## Calculated substitution energy, change in volume per atom, distance to the site's neighbours and gap between filled and empty levels of selenium-doped crystals

Listed below are 12 selenium-doped crystals together with their substitution energy, change in volume per atom, distance to the site's neighbours and gap between filled and empty levels, as calculated in VASP 6.6.1 at the PBEsol level.

```
crystal,crystal structure,defect,substitution energy (eV),change in volume (%),mean distance to neighbours (Å),gap between filled and empty levels (eV)
KZn2BCl2O3,R32,"Se-doped, cell of 36 atoms",3.1,1.14,2.3325,0.00
Ga4InN5,I-4,"Se-doped, cell of 30 atoms",2.2,6.03,2.3788,0.00
Au2P3,C2/m,"Se-doped, cell of 30 atoms",1.1,1.44,2.3896,0.00
Rb2AgMoCl6,Fm-3m,"Se-doped, cell of 30 atoms",1.6,0.32,2.4655,0.00
ZnTe,zinc blende,"Se-doped, cell of 32 atoms",-0.4,-1.33,2.4807,1.18
CdS,zinc blende,"Se-doped, cell of 32 atoms",0.2,0.81,2.6207,0.96
LiCl,rock salt,"Se-doped, cell of 54 atoms",3.6,0.90,2.6208,0.00
Cd2HgS3,P3m1,"Se-doped, cell of 36 atoms",0.1,0.75,2.6253,0.18
Cd5Te4S,R3m,"Se-doped, cell of 30 atoms",-0.4,-1.26,2.6477,0.24
Mg3Ag2Te4,P-43m,"Se-doped, cell of 36 atoms",-0.5,-1.36,2.6491,0.81
ZrHfSn2S8,C2/m,"Se-doped, cell of 24 atoms",0.3,0.69,2.7073,0.27
AgI,I4/mmm,"Se-doped, −0.8% biaxial strain in the (001) plane, cell of 32 atoms",1.0,-1.12,2.7289,0.00
```

The substitution energy ranges from −0.5 eV for Se-doped Mg3Ag2Te4 up to 3.6 eV for Se-doped LiCl. The substitution energy and the gap between filled and empty levels tend to move in opposite directions: a higher substitution energy mostly goes with a smaller gap between filled and empty levels. The trend does not hold for Se-doped CdS and Se-doped Cd5Te4S. Although the substitution energy of Se-doped CdS is higher (0.2 eV against −0.4 eV), its gap between filled and empty levels of 0.96 eV is larger than the 0.24 eV of Se-doped Cd5Te4S.

All defects considered here are neutral. Their energies are given for atoms exchanged with the pure elements.